For 10 crystals of three elements, we report the Young's modulus, density and elastic constant C12 as obtained from calculations with MACE-MPA-0, run in MACE. The column with the mean atomic mass is taken from the formula of each crystal rather than from the calculations.

| crystal | Young's modulus (GPa) | density (g/cm³) | C12 (GPa) | mean atomic mass (u) |
|---|---|---|---|---|
| CaTa2O6 (P4_2/mnm) | 209 | 7.1 | 143 | 55 |
| Li2LaGa (Heusler) | 70 | 4.6 | 34 | 56 |
| Zr3HfN4 (I4/mmm) | 326 | 8.7 | 140 | 64 |
| Zn4BeSe5 (I-4) | 76 | 4.9 | 41 | 67 |
| TaMo2N3 (P-62m) | 448 | 11.1 | 290 | 69 |
| GaIn6P7 (R3) | 79 | 4.5 | 50 | 70 |
| ZrHfN2 (P4/nmm) | 329 | 10.3 | 216 | 74 |
| La3InC (Pm-3m) | 73 | 6.5 | 32 | 109 |
| BaIrGe (P4/nmm) | 41 | 7.5 | 17 | 134 |
| AuRhSn2 (P-3m1) | 78 | 10.5 | 90 | 134 |

The elastic constant C12 is highest for TaMo2N3, with 290 GPa, and lowest for BaIrGe, with 17 GPa. Looking at the Young's modulus and the elastic constant C12 side by side, the two tend to increase together: a higher Young's modulus mostly comes with a higher elastic constant C12. Set against CaTa2O6, Zr3HfN4 breaks the pattern: with 326 GPa its Young's modulus is higher than the 209 GPa of CaTa2O6, but with 140 GPa its elastic constant C12 is lower than the 143 GPa of CaTa2O6. The 3 crystals that contain nitrogen have a mean elastic constant C12 of 215 GPa, compared with 58 GPa for the rest.